## Films with (100) faces that contain silicon: mean nearest-neighbour distance and surface energy

The table below lists the mean nearest-neighbour distance and surface energy of 6 films with (100) faces that contain silicon. All values were calculated with PET-OMat-S in UPET 0.3.1.

| crystal | crystal structure | film | mean nearest-neighbour distance (Å) | surface energy (J/m²) |
|---|---|---|---|---|
| HfNi2Si2(100) | I4/mmm | 5.6 Å | 2.34 | 2.085 |
| CeCo2Si2(100) | I4/mmm | 7.8 Å | 2.38 | 1.648 |
| ThOs2Si2(100) | I4/mmm | 6.3 Å | 2.53 | 2.153 |
| HfSiS(100) | P4/nmm | 8.8 Å | 2.56 | 1.592 |
| LiYAlSi2(100) | Imm2 | 6.0 Å | 2.61 | 0.976 |
| WMoSi2Ge2(100) | C2/m | 16.0 Å | 2.62 | 1.618 |

Crystals with a larger mean nearest-neighbour distance tend to have a lower surface energy. ThOs2Si2(100) and HfNi2Si2(100) run against this tendency. ThOs2Si2(100) has the larger mean nearest-neighbour distance (2.53 Å against 2.34 Å), yet its surface energy is higher (2.153 J/m² against 2.085 J/m²).

With mean nearest-neighbour distances of 2.61 Å and 2.62 Å, LiYAlSi2(100) and WMoSi2Ge2(100) are close in mean nearest-neighbour distance. In surface energy they are far apart, at 0.976 J/m² and 1.618 J/m². The surface energy ranges from 0.976 J/m² for LiYAlSi2(100) to 2.153 J/m² for ThOs2Si2(100).